Here 9 crystals that contain scandium are set side by side by their mean nearest-neighbour distance and density of states near the Fermi level. Every value was computed with rev-vdW-DF2 using CP2K.

```
crystal     structure  mean nearest-neighbour distance (Å)  DOS within 0.2 eV of the Fermi level (states/eV per atom)
ScP         rock salt                               2.6482                                                      0.125
ScTaP2Cl2       P-6m2                               2.6107                                                      0.590
ScAs        rock salt                               2.7351                                                      0.134
ScInPI           P4mm                               2.8631                                                      0.093
ScBi        rock salt                               3.0212                                                      0.199
ScN         rock salt                               2.2479                                                      0.024
ScSe        rock salt                               2.7283                                                      0.619
ScSb        rock salt                               2.9415                                                      0.178
ScTaTe2Se2      P-6m2                               2.7592                                                      0.958
```

Of all the crystals listed, ScTaTe2Se2 has the highest density of states near the Fermi level, namely 0.958 states/eV per atom, and ScN the lowest, namely 0.024 states/eV per atom. No consistent relation between the mean nearest-neighbour distance and the density of states near the Fermi level emerges from these values.

These calculations say nothing about whether each crystal can be made in practice, and a few of them have so far existed only on paper.